This table reports the minimum direct gaps of 7 crystals that contain beryllium, calculated with PW91 using GPAW 26.7.0. Structural relaxation had been carried out separately with PBEsol, prior to the calculations reported here. Unlike the other columns, the mean atomic mass comes from the formula alone, not from the calculations.

```
crystal,structure,minimum direct gap (eV),mean atomic mass (u)
BeCd3Se2S2,P3m1,0.92,71
Zn2Be2Te3S,Cm,1.33,70
RbBe2BO3F2,R32,6.25,22
BeO,P4_2/mnm,7.31,13
BeO,zinc blende,7.54,13
BeO,wurtzite,7.66,13
BeO,rock salt,8.53,13
```

With 8.53 eV, BeO (rock salt) shows the largest minimum direct gap in the table, while the smallest minimum direct gap, 0.92 eV, belongs to BeCd3Se2S2. Crystals with a larger minimum direct gap tend to have a lower mean atomic mass.